The minimum direct gap, density and volume per atom of 9 crystals of three elements are listed in the table below. All values were calculated with PBE in VASP 6.6.1.

| crystal | structure | minimum direct gap (eV) | density (g/cm³) | volume per atom (Å³) |
|---|---|---|---|---|
| ScGaO3 | R32 | 3.7 | 4.88 | 11.060 |
| Ca3WO6 | P2_1/c | 3.4 | 5.02 | 13.236 |
| Ba2MgBr6 | P-3m1 | 3.3 | 4.07 | 35.256 |
| CaMgC4 | Cm | 3.0 | 2.17 | 14.316 |
| YAgF4 | R-3m | 2.4 | 4.94 | 15.287 |
| InAlN2 | P-6m2 | 1.1 | 5.44 | 12.955 |
| LaNbSe4 | I4_1/a | 0.8 | 5.24 | 28.925 |
| Hf4SeS7 | R3m | 0.6 | 5.96 | 23.634 |
| Sc3AlN4 | Pm-3m | 0.4 | 4.14 | 10.913 |

When the crystals are compared by volume per atom, no consistent pattern in the density emerges. In general, the density equals the mean atomic mass over the volume per atom. When these are expressed in u and Å³, multiplication by 1.6605 yields the density in g/cm³.